Results for crystals that contain tin: density and mean nearest-neighbour distance

For 10 crystals that contain tin, the density and mean nearest-neighbour distance were calculated with optB86b-vdW, using VASP, and are collected in the following table. The mean atomic mass is not a result of the calculations but follows directly from the formula.

```
crystal     structure  mean atomic mass (u)  density (g/cm³)  mean nearest-neighbour distance (Å)
Na2SnPb      P6_3/mmc                 92.97             5.05                               3.1583
Sn2PbSe2S       P-3m1                105.77             6.55                               2.9713
AlCuSn           Ima2                 69.75             6.55                               2.6648
Sn4PbTe5       I4/mmm                132.00             6.73                               3.1738
SnO2             Pbcn                 50.24             6.88                               2.0512
Ba2RuSnO6       Fm-3m                 59.04             7.13                               2.2015
HfSn3O8         I-42m                 55.22             8.02                               2.0339
Cr3Sn        P6_3/mmc                 68.67             8.11                               2.4548
Mn3GaCo3Sn       P4mm                 66.26             8.76                               2.4792
Hf3SnO8         I-42m                 65.18             9.69                               2.0395
```

The mean nearest-neighbour distance ranges from 2.0339 Å for HfSn3O8 to 3.1738 Å for Sn4PbTe5. A tendency can be seen for the mean nearest-neighbour distance to be larger where the mean atomic mass is higher. Against this tendency, Sn2PbSe2S has a higher mean atomic mass than Na2SnPb (105.77 u against 92.97 u) and still a smaller mean nearest-neighbour distance (2.9713 Å against 3.1583 Å).